Films with (010) faces that contain sulfur: surface energy, minimum direct gap and electron affinity

The table below covers 9 films with (010) faces that contain sulfur and gives the surface energy, minimum direct gap and electron affinity of each. PBEsol calculations in VASP supply every value.

```
crystal,crystal structure,film,surface energy (J/m²),minimum direct gap (eV),electron affinity (eV)
Mg2Zn2Te3S(010),Cm,8.5 Å,0.29,2.232,3.42
Zn4SeS3(010),Cm,9.6 Å,0.43,2.424,3.59
AlAgSeS(010),Cc,4.1 Å,0.36,2.806,3.60
NaLiS2(010),C2/m,11.4 Å,0.46,1.355,3.66
Li2LuBiS4(010),C2/m,9.6 Å,0.82,1.325,3.85
AlGaS3(010),Cc,9.6 Å,0.50,2.072,4.31
Pb2TeS(010),C2/m,11.0 Å,0.40,0.281,4.34
Cu2GeS3(010),Cc,16.7 Å,0.49,0.424,4.65
ZrHfS4(010),P2_1/m,3.8 Å,0.45,1.893,4.65
```

As a rule, though not without exceptions, the electron affinity is smaller where the minimum direct gap is larger. Compare AlAgSeS(010) with Mg2Zn2Te3S(010): AlAgSeS(010) has a larger minimum direct gap (2.806 eV against 2.232 eV), and still its electron affinity is larger (3.60 eV against 3.42 eV). The tendency likewise fails for AlGaS3(010) and NaLiS2(010). With 2.072 eV, the minimum direct gap of AlGaS3(010) is larger than the 1.355 eV of NaLiS2(010), while the electron affinity of AlGaS3(010) is larger, at 4.31 eV against 3.66 eV. The table's largest minimum direct gap belongs to AlAgSeS(010) (2.806 eV), its smallest to Pb2TeS(010) (0.281 eV).